### Results for crystals that contain indium: band gaps

The table below lists the band gaps of 13 crystals that contain indium, as calculated with HISS in the unnamed plane-wave code. Prior to these calculations, all structures were relaxed with r2SCAN. The mean atomic mass listed in the table is obtained from the formula and not from the calculations.

| crystal | band gap (eV) | mean atomic mass (u) |
|---|---|---|
| InFe6Pb5 (Imm2) | 0.0 | 123.8 |
| Ga4In3Sb7 (R3m) | 0.4 | 105.4 |
| In2Ni3Au (P6/mmm) | 0.0 | 100.4 |
| InAs (zinc blende) | 0.7 | 94.9 |
| In5Fe6Pb (Immm) | 0.0 | 93.0 |
| In2Ni3Sn (P6/mmm) | 0.0 | 87.4 |
| GaInSe3 (P6_3/mmc) | 0.0 | 84.3 |
| Al2In2BiP3 (Amm2) | 1.0 | 73.2 |
| InCuSeS (C2) | 0.4 | 72.3 |
| Al2In2SbP3 (Amm2) | 1.6 | 62.3 |
| Al3InBAs5 (R3m) | 0.5 | 58.1 |
| GaInO3 (P6_3/mmc) | 4.4 | 46.5 |
| Al2GaInN4 (P3m1) | 3.1 | 36.8 |

Separating the 4 crystals that contain gallium from the rest gives mean band gaps of 2.0 eV and 0.5 eV, respectively. As a rule, though not without exceptions, the crystals with the higher mean atomic mass are those with the smaller band gap. This does not hold for Ga4In3Sb7 and In2Ni3Sn. The mean atomic mass is 105.4 u for Ga4In3Sb7 and 87.4 u for In2Ni3Sn, whereas the band gap is 0.4 eV for Ga4In3Sb7 and 0.0 eV for In2Ni3Sn, so that the band gap of Ga4In3Sb7 is larger. Not every crystal considered here is necessarily one that can be made. Calculations of this kind do not decide that, and some of the crystals exist only on paper.